**Crystals that contain tin: maximum lasting d-shell moment, Sommerfeld coefficient and maximum instantaneous d-shell moment**

Values: maximum lasting d-shell moment, Sommerfeld coefficient and maximum instantaneous d-shell moment of 7 crystals that contain tin, obtained from PBEsol+DMFT calculations run in w2dynamics 1.1.5 on the bands of Quantum ESPRESSO 7.5. All structures had been relaxed with PBEsol first. The DMFT results are for the paramagnetic state at 600 K.

```
crystal    structure  max. lasting moment of a d shell (μB)  Sommerfeld coefficient γ (mJ/(K²·mol of atoms))  max. instantaneous moment of a d shell (μB)
PdSnH6           R-3                                  0.000                                              0.3                                          0.8
NiPd2Sn       P4/mmm                                  0.189                                              1.5                                          1.0
AlFe2Sn      Heusler                                  0.364                                              4.6                                          1.7
CoRu5Sn6        C2/m                                  0.976                                              6.1                                          1.6
Fe6SiSn2       P-62m                                  1.855                                             45.0                                          2.3
Co2AuSn       P4/mmm                                  0.559                                              8.9                                          1.5
Fe6SiGeSn        P-6                                  1.827                                             34.0                                          2.3
```

The maximum lasting d-shell moment mostly rises with the Sommerfeld coefficient: a larger Sommerfeld coefficient tends to come with a larger maximum lasting d-shell moment. Co2AuSn goes against this: its Sommerfeld coefficient is larger than that of CoRu5Sn6 (8.9 mJ/(K²·mol of atoms) against 6.1 mJ/(K²·mol of atoms)), yet its maximum lasting d-shell moment is smaller (0.559 μB against 0.976 μB).

Fe6SiSn2 has the largest Sommerfeld coefficient in the table, 45.0 mJ/(K²·mol of atoms), and PdSnH6 the smallest, 0.3 mJ/(K²·mol of atoms). The 3 crystals that contain iron have a mean Sommerfeld coefficient of 27.9 mJ/(K²·mol of atoms), the others one of 4.2 mJ/(K²·mol of atoms).